# Calculated Young's modulus, elastic constant C33 and volume per atom of crystals of space group P6/mmm

This table holds calculated Young's modulus, elastic constant C33 and volume per atom for 21 crystals of space group P6/mmm. The method was PET-OMat-S, and the program was UPET 0.3.1.

```
crystal    Young's modulus (GPa)  C33 (GPa)  volume per atom (Å³)
LaTiPb4                     23.9      100.4                 28.97
LaNi3Pb2                    88.0      173.1                 20.02
CaAg3Pt2                   108.0      201.9                 19.93
LuW6Sn6                    176.5      296.9                 19.90
ThCu2                       69.6      103.4                 19.37
NaLaPt10                   179.5      345.6                 18.68
GdPt5                      202.0      354.0                 18.47
Sc2Ta2Al3                  191.0      265.4                 18.36
CaLi9Co2                    23.8       30.5                 17.68
LaYAl4Rh6                  180.5      238.7                 17.38
Li2Pt                       80.0      227.8                 13.52
MgGa6Co6                   107.1      216.9                 13.44
LuCo5                      145.0      245.1                 13.36
CaTiCo10                    85.6      271.3                 13.12
PrMn3C2                    242.8      292.0                 11.31
ScFe3B2                    202.0      211.5                 10.59
NbB2                       484.3      407.5                  9.35
TaB2                       489.3      406.7                  9.22
Mg2ReB6                    332.7      344.6                  9.19
TiB2                       556.4      442.1                  8.57
VB2                        544.4      478.9                  7.86
```

Of all entries, TiB2 shows the highest Young's modulus, 556.4 GPa. At the other end is CaLi9Co2, with 23.8 GPa. A higher Young's modulus usually goes with a higher elastic constant C33 in this table. Compare ScFe3B2 and CaTiCo10. ScFe3B2 has the higher Young's modulus, 202.0 GPa against 85.6 GPa. Its elastic constant C33, 211.5 GPa, is still lower than the 271.3 GPa of CaTiCo10. CaAg3Pt2 and Li2Pt are another exception. CaAg3Pt2 has the higher Young's modulus, 108.0 GPa against 80.0 GPa. Yet its elastic constant C33 is lower, 201.9 GPa against 227.8 GPa.